### Calculated formation energy and mean nearest-neighbour distance for crystals of space group Pmmm

We calculate the formation energy and mean nearest-neighbour distance of 10 crystals of space group Pmmm with PBEsol, running Quantum ESPRESSO 7.5, and collect the results in this table. The mean atomic mass column needs only the formula of each crystal, not a calculation.

```
crystal     mean atomic mass (u)  formation energy (eV/atom)  mean nearest-neighbour distance (Å)
Sc3AlN4                       27                      -1.838                                 2.16
Na3InO2                       36                      -0.932                                 2.25
SrCaTiSnO6                    39                      -2.724                                 2.12
Zr5TiN6                       49                      -1.941                                 2.23
TiNbW2O8                      53                      -2.365                                 1.98
ZrHfO4                        56                      -3.515                                 2.08
Co3Ni2Ru                      66                       0.095                                 2.42
Nb2GaRh                       90                      -0.417                                 2.69
MnCo2Pt                       92                       0.042                                 2.45
MnFePt2                      125                      -0.321                                 2.65
```

Crystals with a larger mean nearest-neighbour distance mostly have a higher formation energy as well. Nb2GaRh and Co3Ni2Ru run against this tendency: Nb2GaRh has the larger mean nearest-neighbour distance (2.69 Å against 2.42 Å), yet its formation energy is lower (-0.417 eV/atom against 0.095 eV/atom). TiNbW2O8 shows the smallest mean nearest-neighbour distance (1.98 Å), while Nb2GaRh shows the largest (2.69 Å).